### Crystals of two elements: minimum direct gap and effective electron mass

The minimum direct gap and effective electron mass below were calculated for 10 crystals of two elements with PW91, using PySCF 2.15.1. Structural relaxation used a different method, PBEsol. The mean atomic mass is not a calculated result. It follows from the formula.

```
crystal               mean atomic mass (u)  minimum direct gap (eV)  electron mass (mₑ)
SiC (zinc blende)                     20.0                    4.761               0.287
AlP (zinc blende)                     29.0                    3.263               0.318
Na2Se (antifluorite)                  41.7                    2.062               0.234
Na2O (antifluorite)                   20.7                    2.016               0.330
Na2Te (antifluorite)                  57.9                    1.986               0.208
TlCl (CsCl type)                     119.9                    1.861               0.213
Ge3C5 (P-43m)                         34.7                    1.801               0.347
TlI (CsCl type)                      165.6                    1.746               0.263
TlBr (CsCl type)                     142.1                    1.640               0.179
InP (zinc blende)                     72.9                    0.600               0.048
```

The minimum direct gap is mostly smaller where the mean atomic mass is higher. Against this tendency, the mean atomic mass of Na2Te exceeds that of Ge3C5 (57.9 u against 34.7 u), while its minimum direct gap is larger: 1.986 eV against 1.801 eV.